**Table of density, degree of spin polarisation near the Fermi level and mean nearest-neighbour distance for crystals of three elements**

The density, degree of spin polarisation near the Fermi level and mean nearest-neighbour distance were calculated for 6 crystals of three elements. The method is PBE. The program is Quantum ESPRESSO 7.5.

```
crystal          density (g/cm³)  degree of spin polarisation (%)  mean nearest-neighbour distance (Å)
LiFeO2 (R3m)                4.06                               13                               2.0712
TiSiN (I4_1md)              4.36                               14                               1.9542
FeNiO2 (P4/mmm)             6.23                               88                               2.0996
Zr3VN (Cmcm)                6.49                                6                               2.3952
TiNbN2 (P-6m2)              6.88                               19                               2.1652
Co3NiRu (I4mm)              9.49                               30                               2.4583
```

The mean nearest-neighbour distance ranges from 1.9542 Å for TiSiN to 2.4583 Å for Co3NiRu. Crystals with a larger mean nearest-neighbour distance mostly have a higher density. The tendency does not hold for LiFeO2 and TiSiN. The mean nearest-neighbour distance of LiFeO2 is larger (2.0712 Å, against 1.9542 Å for TiSiN). Its density is lower (4.06 g/cm³, against 4.36 g/cm³).